## Computed mean nearest-neighbour distance, density and Fermi velocity of crystals that contain tellurium

The mean nearest-neighbour distance, density and Fermi velocity in the following table are calculated values. They were obtained with LDA in Quantum ESPRESSO 7.5 for 9 crystals that contain tellurium. The column with the mean atomic mass was not calculated in the simulations but taken from the formula of each crystal.

```
crystal	mean nearest-neighbour distance (Å)	density (g/cm³)	mean Fermi velocity (×10⁵ m/s)	mean atomic mass (u)
AgSbTe2 (R-3m)	2.94	7.664	8.10	121
LaTe (rock salt)	3.17	6.933	6.92	133
RhTe2 (CdI2 type)	2.63	8.598	6.59	119
IrTe2 (CdI2 type)	2.65	10.523	5.96	149
CoTe2 (CdI2 type)	2.52	8.193	5.87	105
TiTeSe (P3m1)	2.58	6.288	3.95	85
WTeSe (P3m1)	2.59	9.863	3.47	130
Cr2TeSe (P4mm)	2.44	6.764	2.10	78
NbTeS (R3m)	2.55	6.514	2.09	84
```

If you compare the density and the mean atomic mass column, you will see that a higher density mostly goes with a higher mean atomic mass. One exception is RhTe2, whose density of 8.598 g/cm³ is higher than the 6.933 g/cm³ of LaTe, whilst its mean atomic mass, 119 u, is lower than 133 u.

LaTe is less dense than RhTe2 although its atoms are heavier. The reason is that they take up more room, 31.915 Å³ per atom against 23.054 Å³, and density is the mean atomic mass divided by the volume per atom. Comparing Cr2TeSe with TiTeSe gives another case of this kind. Of the two, Cr2TeSe has the higher density (6.764 g/cm³, compared with 6.288 g/cm³), yet its mean atomic mass (78 u) is lower than that of TiTeSe (85 u). Density is the mean atomic mass divided by the volume per atom. The atoms of TiTeSe are heavier, but its volume per atom is 22.398 Å³, compared with 19.060 Å³ for Cr2TeSe. This larger volume outweighs the heavier mass, so TiTeSe is the less dense of the two. The highest density in the table belongs to IrTe2 and the lowest density to TiTeSe. Look at the series CoTe2 8.193 g/cm³, RhTe2 8.598 g/cm³, IrTe2 10.523 g/cm³. One element goes down its group from left to right, and the density increases every time.